## Calculated work function, mean nearest-neighbour distance and band gap for films that contain antimony

This table covers 10 films that contain antimony. Its columns hold the work function, mean nearest-neighbour distance and band gap, which we obtain from PBE calculations in VASP.

\begin{tabular}{lrrrrr}
\hline
crystal & crystal structure & film & work function (eV) & mean nearest-neighbour distance (Å) & band gap (eV) \\
\hline
Sb4Te3Se3(110) & C2/m & 10.5 Å & 5.06 & 2.7793 & 0.000 \\
SnSb(100) & P4/mmm & 18.6 Å & 4.21 & 3.0511 & 0.000 \\
TiSb2(101) & I4/mcm & 6.6 Å & 4.35 & 2.7892 & 0.000 \\
LaSb(001) & rock salt & 6.5 Å & 3.80 & 3.2092 & 0.000 \\
CdAuSb(110) & half-Heusler & 4.7 Å & 4.16 & 2.7709 & 0.000 \\
Na3Sb(10-10) & P6\_3/mmc & 9.3 Å & 3.13 & 2.9854 & 0.000 \\
GaSb(100) & I-4m2 & 11.1 Å & 4.40 & 2.8976 & 0.000 \\
BiSb(11-20) & – & 9 Å, Bi at the surface & 3.85 & 2.9678 & 0.000 \\
YScSb2(001) & – & 12 Å, Y at the surface & 4.10 & 2.9563 & 0.000 \\
Cr2SbAs(11-20) & P-6m2 & 5.7 Å & 4.53 & 2.5514 & 0.000 \\
\hline
\end{tabular}

The mean nearest-neighbour distance is largest for LaSb(001) and smallest for Cr2SbAs(11-20): 3.2092 Å against 2.5514 Å. The work function and the mean nearest-neighbour distance mostly move in opposite directions in this table.

The tendency fails for GaSb(100) against CdAuSb(110): the work function of GaSb(100) is larger (4.40 eV versus 4.16 eV), and still its mean nearest-neighbour distance is larger (2.8976 Å versus 2.7709 Å). Another exception appears when we compare SnSb(100) with BiSb(11-20). Although SnSb(100) shows the larger work function (4.21 eV against 3.85 eV for BiSb(11-20)), its mean nearest-neighbour distance is larger, with 3.0511 Å against 2.9678 Å.